**Band gap and effective electron mass of crystals that contain rubidium**

For 11 crystals that contain rubidium, the band gap and effective electron mass were computed at the rSCAN level in GPAW 26.7.0 and are listed here.

| crystal | structure | band gap (eV) | electron mass (mₑ) |
|---|---|---|---|
| RbK3F4 | Pm-3m | 6.5 | 0.5 |
| RbKF2 | P4/mmm | 6.4 | 0.5 |
| Rb3KF4 | Pm-3m | 6.4 | 0.5 |
| RbH | rock salt | 3.2 | 0.5 |
| RbF | rock salt | 6.4 | 0.5 |
| Rb2TeBr6 | Fm-3m | 2.1 | 0.4 |
| Rb2S | antifluorite | 2.3 | 0.4 |
| RbI | rock salt | 4.4 | 0.3 |
| Rb2Se | antifluorite | 2.1 | 0.3 |
| RbKTe | half-Heusler | 2.3 | 0.3 |
| Rb2Te | antifluorite | 2.2 | 0.3 |

In the series Rb2S 2.3 eV, Rb2Se 2.1 eV, Rb2Te 2.2 eV, where one element moved down its group, the band gap did not change in one direction throughout. On the whole, the effective electron mass tended to be larger where the band gap was larger.

An exception to this was found in RbI compared with Rb2TeBr6: 4.4 eV against 2.1 eV for the band gap, which is larger for RbI, but 0.3 mₑ against 0.4 mₑ for the effective electron mass, which is smaller for RbI. For the 4 crystals that contain fluorine, the mean band gap came to 6.4 eV, compared with 2.7 eV for the others.